### Calculated mean nearest-neighbour distance and surface energy of films that contain copper

Below are the mean nearest-neighbour distance and surface energy of 15 films that contain copper. They were calculated, not measured. The method was MACE-MPA-0, and the program was MACE.

```json
[
  {"crystal": "Hf2CuPt(110)", "crystal structure": "P4/mmm", "film": "7.0 Å", "mean nearest-neighbour distance (Å)": 2.784, "surface energy (J/m²)": 1.46},
  {"crystal": "AlCu5(001)", "crystal structure": "P2/m", "film": "6.3 Å", "mean nearest-neighbour distance (Å)": 2.562, "surface energy (J/m²)": 1.31},
  {"crystal": "AlCoCuW(110)", "crystal structure": "P4mm", "film": "5.9 Å", "mean nearest-neighbour distance (Å)": 2.469, "surface energy (J/m²)": 2.15},
  {"crystal": "AlNiCu(010)", "crystal structure": "Cm", "film": "6.8 Å", "mean nearest-neighbour distance (Å)": 2.437, "surface energy (J/m²)": 1.73},
  {"crystal": "CuPt(11-20)", "crystal structure": "R-3m", "film": "9.5 Å", "mean nearest-neighbour distance (Å)": 2.615, "surface energy (J/m²)": 1.88},
  {"crystal": "CuP2(001)", "crystal structure": "P2_1/c", "film": "13.9 Å", "mean nearest-neighbour distance (Å)": 2.209, "surface energy (J/m²)": 0.89},
  {"crystal": "Ni2Cu5(100)", "crystal structure": "C2/m", "film": "11.9 Å", "mean nearest-neighbour distance (Å)": 2.484, "surface energy (J/m²)": 1.82},
  {"crystal": "NiCu(110)", "crystal structure": "P4/nmm", "film": "3.5 Å", "mean nearest-neighbour distance (Å)": 2.423, "surface energy (J/m²)": 1.82},
  {"crystal": "Al3NiCuIr(110)", "crystal structure": "P4mm", "film": "8.4 Å", "mean nearest-neighbour distance (Å)": 2.501, "surface energy (J/m²)": 1.37},
  {"crystal": "CoNiCu(110)", "crystal structure": "I4mm", "film": "5.2 Å", "mean nearest-neighbour distance (Å)": 2.455, "surface energy (J/m²)": 2.01},
  {"crystal": "AlCoCu(11-20)", "crystal structure": "P3m1", "film": "4.0 Å", "mean nearest-neighbour distance (Å)": 2.394, "surface energy (J/m²)": 1.59},
  {"crystal": "Ba2Cu2O3(100)", "crystal structure": "C2/m", "film": "6.5 Å", "mean nearest-neighbour distance (Å)": 2.002, "surface energy (J/m²)": 0.54},
  {"crystal": "CoCu3(001)", "crystal structure": "C2/c", "film": "7.0 Å", "mean nearest-neighbour distance (Å)": 2.432, "surface energy (J/m²)": 1.59},
  {"crystal": "Cu3Ge(0001)", "crystal structure": "P6_3/mmc", "film": "12.5 Å", "mean nearest-neighbour distance (Å)": 2.606, "surface energy (J/m²)": 0.89},
  {"crystal": "AlCuAg(100)", "crystal structure": "I4mm", "film": "7.8 Å", "mean nearest-neighbour distance (Å)": 2.565, "surface energy (J/m²)": 1.19}
]
```

Hf2CuPt(110) has the largest mean nearest-neighbour distance of the table, 2.784 Å. Ba2Cu2O3(100) has the smallest, 2.002 Å. In this table, the surface energy does not follow the mean nearest-neighbour distance in any clear way. A similar mean nearest-neighbour distance does not imply a similar surface energy. CuPt(11-20) has 2.615 Å and Cu3Ge(0001) has 2.606 Å. The surface energies are 1.88 J/m² and 0.89 J/m².